## Surface energy and mean nearest-neighbour distance in films that contain nickel from calculations

The table below gives the surface energy and mean nearest-neighbour distance for 11 films that contain nickel. All numbers come from MEAM calculations run in LAMMPS.

| crystal | crystal structure | film | surface energy (J/m²) | mean nearest-neighbour distance (Å) |
|---|---|---|---|---|
| CoNi(11-20) | R-3m | 3.7 Å | 2.00 | 2.38 |
| Fe2CoNi(110) | Pmmm | 4.1 Å | 2.11 | 2.43 |
| TiAl4Ni(010) | Amm2 | 7.8 Å | 1.43 | 2.62 |
| Al5CoNi4(110) | P4/mmm | 6.0 Å | 1.52 | 2.45 |
| Al2Ni(001) | Immm | 12.0 Å | 1.12 | 2.54 |
| Al3Ni2(10-10) | P-3m1 | 10.5 Å | 1.66 | 2.44 |
| Ni2Pd(11-20) | CdI2 type | 6.5 Å | 1.72 | 2.47 |
| MnNi(110) | CsCl type | 6.2 Å | 1.52 | 2.46 |
| NiCu6(100) | C2/m | 8.4 Å | 1.37 | 2.48 |
| Fe5Ni(010) | Cmmm | 12.1 Å | 2.32 | 2.46 |
| Ti2Ni(111) | antifluorite | 13.5 Å | 2.41 | 2.42 |

When the surface energy is higher, the mean nearest-neighbour distance is usually smaller. Comparing Ni2Pd(11-20) and Al5CoNi4(110) shows an exception. The surface energy is higher for Ni2Pd(11-20) (1.72 J/m²) than for Al5CoNi4(110) (1.52 J/m²). The mean nearest-neighbour distance, however, is larger for Ni2Pd(11-20) (2.47 Å) than for Al5CoNi4(110) (2.45 Å). The mean nearest-neighbour distance ranges from 2.38 Å for CoNi(11-20) to 2.62 Å for TiAl4Ni(010).